# Crystals that contain lanthanum: maximum atomic spin moment and density of states near the Fermi level

For 9 crystals that contain lanthanum, the table gives maximum atomic spin moment and density of states near the Fermi level. The values come from revTPSS calculations that I run in VASP 6.6.1. The geometries are those relaxed with PBEsol, a separate step with another method. Unlike the other columns, the mean atomic mass follows directly from the formula.

\begin{tabular}{lrrr}
\hline
crystal & max. spin moment of an atom (μB) & mean atomic mass (u) & DOS within 0.2 eV of the Fermi level (states/eV per atom) \\
\hline
LaNi5 (P6/mmm) & 0.37 & 72.06 & 0.9 \\
LaScNiO4 (I4mm) & 0.46 & 43.79 & 0.3 \\
La2AlRuO6 (I4/m) & 0.73 & 50.19 & 0.4 \\
LaRu2BiO6 (R32) & 0.76 & 64.60 & 0.5 \\
NaLaTaFeO6 (F-43m) & 0.89 & 49.47 & 0.4 \\
La2MnFeSi2 (P-4m2) & 2.12 & 74.13 & 0.9 \\
LaFeO3 (cubic perovskite) & 2.44 & 48.55 & 0.5 \\
SrLaFe2O6 (R32) & 2.78 & 43.42 & 0.3 \\
LaFe2PbO6 (R32) & 2.80 & 55.38 & 0.4 \\
\hline
\end{tabular}

- Of all the crystals here, LaFe2PbO6 comes out with the largest maximum atomic spin moment (2.80 μB), while LaNi5 has the smallest (0.37 μB).
- Between the maximum atomic spin moment and the mean atomic mass, this table shows no clear relation.
- The crystals that contain iron (5 of them) have a mean maximum atomic spin moment of 2.21 μB, the others one of 0.58 μB.

The calculations do not tell us whether every one of these crystals can be made, and some are known only on paper.